## Volume per atom and minimum optical phonon frequency of crystals that contain tin

The table contains 14 crystals that contain tin together with their volume per atom and minimum optical phonon frequency, which were calculated with PBE in ABINIT.

```
crystal	structure	volume per atom (Å³)	min. optical phonon at Γ (cm⁻¹)
MgSnN2	P3m1	14.478	128.8
ScSnSe2I	I-4m2	34.172	26.2
SrGaSnH	P3m1	22.589	96.5
SnO2	rutile	12.656	113.2
Sr2ZrSnO6	I4/m	13.927	-84.3
SrSnO3	cubic perovskite	13.818	50.0
Cs2SnCl6	Fm-3m	34.561	37.2
GeSnO4	Cmmm	11.162	121.4
GeSnO4	I-4m2	12.541	129.6
SnO2	P4_2/nmc	11.937	38.8
Mg4SiSnO8	F-43m	10.712	160.6
GeSnS2	P4/mmm	22.689	-169.0
SiSn	P-6m2	27.893	45.6
Cs2SnBr6	Fm-3m	39.546	21.4
```

Mg4SiSnO8 had the highest minimum optical phonon frequency of all the crystals, 160.6 cm⁻¹, whereas the minimum optical phonon frequency of GeSnS2 was the lowest, −169.0 cm⁻¹. I found that a higher minimum optical phonon frequency usually went together with a smaller volume per atom. This did not hold for MgSnN2 and SnO2 (P4_2/nmc). The minimum optical phonon frequency of MgSnN2 was higher, 128.8 cm⁻¹ against 38.8 cm⁻¹, yet its volume per atom was larger, 14.478 Å³ against 11.937 Å³. When the phonon calculation gave an imaginary frequency, we wrote it in the table as a negative value. This indicated that the structure was not stable in the form we used.